The Fermi velocity and density of states near the Fermi level of crystals that contain titanium from calculation

The table lists the calculated Fermi velocity and density of states near the Fermi level of 7 crystals that contain titanium, obtained with TPSS in Quantum ESPRESSO 7.5. The calculations use structures previously relaxed with PBE. The mean atomic mass is not computed but derived from the chemical formula.

| crystal | structure | mean Fermi velocity (×10⁵ m/s) | DOS within 0.2 eV of the Fermi level (states/eV per atom) | mean atomic mass (u) |
|---|---|---|---|---|
| TiNbCo2 | Pmm2 | 2.6 | 0.9 | 64.7 |
| TiTaCo2 | Pmm2 | 2.6 | 1.0 | 86.7 |
| TiCo | CsCl type | 3.9 | 0.7 | 53.4 |
| TiW | Cmmm | 4.0 | 1.4 | 115.9 |
| TiFe | CsCl type | 5.0 | 0.2 | 51.9 |
| TiRu | CsCl type | 7.2 | 0.2 | 74.5 |
| TiOs | CsCl type | 7.3 | 0.2 | 119.0 |

As a tendency, a lower density of states near the Fermi level is found together with a higher Fermi velocity. Against this tendency, TiW has a higher Fermi velocity than TiNbCo2 (4.0 ×10⁵ m/s and 2.6 ×10⁵ m/s) and still a higher density of states near the Fermi level (1.4 states/eV per atom and 0.9 states/eV per atom).